**A table of distance to the site's neighbours and change in volume per atom for point defects in crystals that contain zirconium**

Below are 12 point defects in crystals that contain zirconium. For each one the table gives the distance to the site's neighbours and change in volume per atom, as calculated with PBE in VASP 6.6.1.

```
crystal,crystal structure,defect,mean distance to neighbours (Å),change in volume (%)
ZrTaCN,R3m,"14.3% Nb, +4.5% biaxial strain in the (0001) plane",2.3172,0.06
ZrNi5,F-43m,20% Pd,2.4706,7.67
ZrTiN,Cmmm,"O-doped, cell of 24 atoms",2.1745,0.00
ZrTe,NiAs type,"Br-doped, cell of 36 atoms",2.9173,-0.64
ZrAlB4,Pmmm,"V-doped, +1% biaxial strain in the (001) plane, cell of 24 atoms",2.4578,-0.94
ZrHf3O8,P-4m2,"Ta-doped, cell of 48 atoms",2.0055,-0.28
Zr4C3N,R-3m,25% Hf,2.3339,-1.05
ZrO2,Ccce,"25% F, +1.5% biaxial strain in the (110) plane",2.2501,1.20
Zr5AgSb3,P6_3/mcm,5% Hf,3.2421,-0.12
ZrAs,P6_3/mmc,"Pb-doped, cell of 32 atoms",2.9488,1.53
ZrTi2H3,Ama2,"Sn-doped, cell of 24 atoms",2.9905,-1.85
Zr4NbN5,C2/m,6.67% O,2.3797,0.24
```

For these crystals, change in volume per atom and distance to the site's neighbours do not follow each other in any clear way. For change in volume per atom, the extremes are ZrNi5 with 20% Pd (7.67 %), with the largest value, and Sn-doped ZrTi2H3 (−1.85 %), with the smallest value.